## Distance to the site's neighbours and change in volume per atom of point defects in crystals that contain titanium

The table below lists the distance to the site's neighbours and change in volume per atom of 8 point defects in crystals that contain titanium, all calculated with r2SCAN in the unnamed plane-wave code.

| crystal | crystal structure | defect | mean distance to neighbours (Å) | change in volume (%) |
|---|---|---|---|---|
| TiNi | P2_1/m | 25% Ag, −1.5% biaxial strain in the (010) plane | 2.69 | 5.8 |
| Ti2N | I4_1/amd | Se-doped, cell of 30 atoms | 2.33 | 5.1 |
| TiAl | P4/mmm | 6.25% Zr | 2.89 | 1.3 |
| Ti2TaNi6Pt3 | Pmm2 | 8.33% Cu | 2.66 | 0.6 |
| TiNbGe4 | F222 | 25% Ta | 2.81 | 0.3 |
| TiCo3Ir3Mo | Pm | 16.7% Ru | 2.63 | -0.3 |
| Ti | hcp | 3.12% Ga | 2.86 | -0.7 |
| TiH2 | fluorite | V-doped, cell of 24 atoms | 1.84 | -1.8 |

The largest change in volume per atom in the table was found for TiNi with 25% Ag (5.8 %), the smallest change in volume per atom for V-doped TiH2 (-1.8 %). In this table, the change in volume per atom and the distance to the site's neighbours showed no clear relation.